Let us work through a set of 10 silicon vacancies. Their outward shift of the neighbours and defect formation energy were calculated with GPAW at the PBEsol level and are listed below.

```
crystal   crystal structure                                                                                          defect  mean outward shift of neighbours (Å)  defect formation energy (eV)
MoSi2                P6_222                                                                    Si vacancy, cell of 26 atoms                                -0.048                         1.169
Si4Ge7Sn               P3m1                                                      Si vacancy (site 3 of 4), cell of 47 atoms                                -0.496                         1.508
Si2GeSn               P-4m2                             Si vacancy, +2% biaxial strain in the (001) plane, cell of 31 atoms                                -0.235                         1.967
SiGe                    R3m  Si vacancy (next to 1 Ge and 3 Si), +2.4% biaxial strain in the (0001) plane, cell of 31 atoms                                -0.547                         2.896
TaWMoSi6               Fmm2                                 Si vacancy (next to 1 Mo, 5 Si, 3 Ta and 1 W), cell of 26 atoms                                 0.003                         3.181
Si3Ge2                   Cm                                                      Si vacancy (site 3 of 6), cell of 29 atoms                                -0.361                         3.280
Si3Ge2C5                R3m                                                      Si vacancy (site 1 of 3), cell of 39 atoms                                 0.172                         5.945
SiPbC2                 P3m1                                                      Si vacancy (site 2 of 3), cell of 35 atoms                                 0.408                         6.253
Si4SnC5                 R3m                                                      Si vacancy (site 4 of 4), cell of 39 atoms                                 0.274                         6.998
Ge2SiN4                Imma                                                                    Si vacancy, cell of 27 atoms                                 0.410                         8.933
```

Of all the crystals listed, the Si vacancy in Ge2SiN4 has the largest outward shift of the neighbours, 0.410 Å, while the Si vacancy in SiGe has the smallest, -0.547 Å. In most rows, the outward shift of the neighbours is larger when the defect formation energy is higher. This is a tendency rather than a strict rule.

A departure from this is found for the Si vacancy in SiGe and the Si vacancy in MoSi2. Although the defect formation energy of the Si vacancy in SiGe is higher (2.896 eV versus 1.169 eV), its outward shift of the neighbours is smaller (-0.547 Å versus -0.048 Å). The 3 crystals that contain carbon have a mean outward shift of the neighbours of 0.285 Å. For the others, the mean is -0.182 Å.

These are neutral defects, and the energies count atoms as exchanged with the pure elements.